Crystals of space group P-4m2 that contain tellurium compared by Poisson's ratio and Debye temperature

Each row gives one of 10 crystals of space group P-4m2 that contain tellurium. The columns hold the Poisson's ratio and Debye temperature, as calculated with r2SCAN in VASP.

```
crystal      Poisson's ratio  elastic Debye temperature (K)
Al3CuAs2Te2            0.282                         308.31
In3CuP2Te2             0.295                         246.90
Th2AsPTe2              0.293                         234.25
In3AuP2Te2             0.329                         206.44
GaAgTe2                0.337                         181.75
In3AuSb2Te2            0.320                         176.00
Cd4Te3Se               0.349                         165.69
AgInTe2                0.344                         161.05
MgHgTe2                0.342                         157.99
HgCdTe2                0.345                         147.59
```

Crystals with a higher Poisson's ratio mostly have a lower Debye temperature. The tendency has exceptions. Cd4Te3Se has a higher Poisson's ratio than MgHgTe2, at 0.349 against 0.342. Yet its Debye temperature is higher, at 165.69 K against 157.99 K.